## Computed minimum direct gap, mean nearest-neighbour distance and formation energy of selected crystals that contain silicon

This table holds calculated minimum direct gap, mean nearest-neighbour distance and formation energy for 8 crystals that contain silicon. The calculations used LDA as implemented in GPAW 26.7.0. The mean atomic mass is not a calculated result. It follows from the formula.

| crystal | structure | mean atomic mass (u) | minimum direct gap (eV) | mean nearest-neighbour distance (Å) | formation energy (eV/atom) |
|---|---|---|---|---|---|
| TiPtSi | half-Heusler | 90.34 | 1.68 | 2.513 | −0.9778 |
| Si3Ge4Sn | P-43m | 61.69 | 0.23 | 2.427 | 0.0546 |
| Si14GeSn | P-42m | 36.53 | 0.20 | 2.361 | 0.0365 |
| ZnCu2SiSe4 | I-42m | 67.06 | 0.42 | 2.331 | −0.3849 |
| TiSi7C8 | P3m1 | 21.28 | 1.44 | 1.886 | −0.2016 |
| Si3GeO8 | Pmmm | 23.74 | 4.04 | 1.780 | −2.7810 |
| Si3Ge3N8 | Pm | 29.59 | 3.48 | 1.764 | −0.8377 |
| SiO2 | P6_222 | 20.03 | 5.67 | 1.614 | −3.0253 |

SiO2 has the largest minimum direct gap in the table (5.67 eV), and Si14GeSn has the smallest minimum direct gap (0.20 eV). Where the formation energy is higher, the minimum direct gap is usually smaller. One case against the trend: for Si3Ge4Sn the formation energy is 0.0546 eV/atom and the minimum direct gap is 0.23 eV, for Si14GeSn the formation energy is 0.0365 eV/atom and the minimum direct gap is 0.20 eV. The higher formation energy here comes with the larger minimum direct gap.